Calculated surface energy and mean nearest-neighbour distance of films that contain germanium

For this report I calculated the surface energy and mean nearest-neighbour distance of 14 films that contain germanium with MACE-MPA-0, using MACE 0.3.16, and the results are collected in the table.

| crystal | crystal structure | film | surface energy (J/m²) | mean nearest-neighbour distance (Å) |
|---|---|---|---|---|
| MgGeO3(100) | C2/m | 12.4 Å | 0.278 | 1.8297 |
| InAgGe2O6(11-20) | R-3 | 7.8 Å | 0.438 | 1.8870 |
| TiGeO4(010) | Cmmm | 9.6 Å | 0.937 | 1.8926 |
| HfGeO4(010) | Cmmm | 9.9 Å | 1.102 | 1.9534 |
| Si2GeC(11-20) | R3m | 10.0 Å | 0.620 | 2.0163 |
| CoNiSiGe(001) | P2_1 | 9.2 Å | 1.072 | 2.3476 |
| NiPdGe(010) | Amm2 | 16.6 Å | 1.431 | 2.3993 |
| MnGe(001) | P2_13 | 4.7 Å | 1.125 | 2.4492 |
| PdRuGe2(010) | Pmn2_1 | 17.4 Å | 1.565 | 2.5035 |
| Pd6SiGe2(10-10) | P-62m | 11.6 Å | 1.230 | 2.5049 |
| LaMn2Ge2(101) | I4/mmm | 11.4 Å | 1.224 | 2.5587 |
| LaRhGe3(100) | I4mm | 6.7 Å | 0.925 | 2.6126 |
| Ta3Si4Ge2(001) | C2 | 13.3 Å | 1.610 | 2.6126 |
| TaWSi2Ge2(100) | C2/m | 16.4 Å | 1.521 | 2.6334 |

Of all the crystals in the table, TaWSi2Ge2(100) has the largest mean nearest-neighbour distance (2.6334 Å) and MgGeO3(100) the smallest (1.8297 Å). When I compared the surface energy with the mean nearest-neighbour distance, a higher surface energy was most of the time linked to a larger mean nearest-neighbour distance. An example that breaks the pattern is NiPdGe(010) compared with LaRhGe3(100). Its surface energy (1.431 J/m²) is higher than that of LaRhGe3(100) (0.925 J/m²), and still its mean nearest-neighbour distance (2.3993 Å) is smaller than the 2.6126 Å of LaRhGe3(100). I found that TiGeO4(010) and LaRhGe3(100) are very close in surface energy, with 0.937 J/m² and 0.925 J/m², while the mean nearest-neighbour distance is 1.8926 Å for the first and 2.6126 Å for the second.